**The elastic constant C44 and density of crystals with the bcc structure**

The elastic constant C44 and density of 10 crystals with the bcc structure are given in the table below. None of these values is measured: each was calculated with PBEsol in the unnamed plane-wave code.

```json
[
  {"crystal": "Cr", "C44 (GPa)": 107.19, "density (g/cm³)": 7.7},
  {"crystal": "Mo", "C44 (GPa)": 105.81, "density (g/cm³)": 10.4},
  {"crystal": "Au", "C44 (GPa)": 71.49, "density (g/cm³)": 19.2},
  {"crystal": "Ag", "C44 (GPa)": 67.60, "density (g/cm³)": 10.7},
  {"crystal": "Nb", "C44 (GPa)": 18.87, "density (g/cm³)": 8.8},
  {"crystal": "Sr", "C44 (GPa)": 15.82, "density (g/cm³)": 2.8},
  {"crystal": "Ba", "C44 (GPa)": 11.27, "density (g/cm³)": 3.9},
  {"crystal": "Li", "C44 (GPa)": 11.07, "density (g/cm³)": 0.6},
  {"crystal": "K", "C44 (GPa)": 2.88, "density (g/cm³)": 0.9},
  {"crystal": "Cs", "C44 (GPa)": 1.47, "density (g/cm³)": 2.0}
]
```

The density ranges from 0.6 g/cm³ for Li up to 19.2 g/cm³ for Au. In most cases a higher elastic constant C44 goes with a higher density. Cr and Ag are a case where the tendency fails, since Cr has the higher elastic constant C44 (107.19 GPa compared with 67.60 GPa) but a density that is lower (7.7 g/cm³ compared with 10.7 g/cm³).